Calculations with the unnamed code at the rVV10 level have now been completed for 9 sheets that contain sulfur, and the table gives their ionisation energy, effective hole mass and electron affinity.

| crystal | form | ionisation energy (eV) | hole mass (mₑ) | electron affinity (eV) |
|---|---|---|---|---|
| In2SiS3 | 2 layers | 5.015 | 1.2 | 3.14 |
| GeS | single layer | 5.125 | 0.4 | 3.37 |
| Ge2SeS | 2 layers | 4.908 | 0.6 | 3.66 |
| InSbS | 2 layers | 5.435 | 0.6 | 4.16 |
| MoS2 | 2 layers | 5.629 | 1.0 | 4.49 |
| Pt2Sn3S10 | single layer | 6.529 | 0.6 | 5.00 |
| ZrHf2Se4S2 | single layer | 5.870 | 0.2 | 5.13 |
| InS | 2 layers | 6.204 | 2.7 | 5.20 |
| SnS2 | single layer | 6.927 | 0.5 | 5.49 |

No clear connection between ionisation energy and effective hole mass appears in these results. Among these crystals, InS has the largest effective hole mass (2.7 mₑ) and ZrHf2Se4S2 the smallest (0.2 mₑ). Averaged over the 3 crystals that contain indium, the effective hole mass is 1.5 mₑ, compared with 0.6 mₑ for all others.